### Point defects in crystals that contain nitrogen: computed maximum atomic spin moment and gap between filled and empty levels

Calculations with PBE0 in the unnamed code were carried out for 13 point defects in crystals that contain nitrogen, and the resulting maximum atomic spin moment and gap between filled and empty levels are collected in the table. The crystal structures had been relaxed beforehand with PBEsol, a different method from the one used here.

| crystal | crystal structure | defect | max. spin moment of an atom (μB) | gap between filled and empty levels (eV) |
|---|---|---|---|---|
| GaN | zinc blende | Fe-doped, cell of 32 atoms | 3.741 | 3.55 |
| Ga3AlN4 | Cm | Fe-doped, cell of 32 atoms | 3.741 | 3.95 |
| HfSi4GeN8 | Pm | Si vacancy (site 2 of 4), cell of 41 atoms | 0.908 | 1.61 |
| Sn3N4 | P31c | Sn vacancy (site 1 of 2), cell of 27 atoms | 0.745 | 1.96 |
| Si3Ge3N8 | C2 | Ge vacancy (site 1 of 2), cell of 27 atoms | 0.526 | 2.10 |
| ScAl2GaN4 | Pm | C-doped, +3% biaxial strain in the (010) plane, cell of 32 atoms | 0.436 | 2.67 |
| Ge2SnN4 | P2_1/m | Ga-doped, cell of 42 atoms | 0.418 | 1.04 |
| InAlN2 | Cm | C-doped, cell of 36 atoms | 0.375 | 1.60 |
| AlAsN2O | Cc | Hg-doped, cell of 30 atoms | 0.367 | 1.82 |
| Ga3In2AsN4 | P1 | Be-doped, cell of 30 atoms | 0.231 | 1.18 |
| Sc2GaIn2N5 | R3m | N interstitial, cell of 31 atoms | 0.176 | 0.00 |
| TaNbAl2N4O2 | P1 | N vacancy (site 1 of 4), cell of 29 atoms | 0.159 | 1.85 |
| Si3N4 | I-43d | 16.7% Al | 0.112 | 0.00 |

A mean maximum atomic spin moment of 1.665 μB is obtained for the 5 crystals that contain gallium, compared with 0.451 μB for the others. On the whole, maximum atomic spin moment increases along with gap between filled and empty levels: where the gap between filled and empty levels is larger, the maximum atomic spin moment is usually larger too. An exception is found for the N vacancy in TaNbAl2N4O2 and Ga-doped Ge2SnN4: the N vacancy in TaNbAl2N4O2 has the larger gap between filled and empty levels of the two (1.85 eV against 1.04 eV), yet its maximum atomic spin moment is smaller (0.159 μB against 0.418 μB). The same is seen when C-doped ScAl2GaN4 is compared with the Si vacancy in HfSi4GeN8. Although the gap between filled and empty levels of C-doped ScAl2GaN4 is larger (2.67 eV vs. 1.61 eV), the maximum atomic spin moment of C-doped ScAl2GaN4 is smaller, at 0.436 μB compared with 0.908 μB for the Si vacancy in HfSi4GeN8.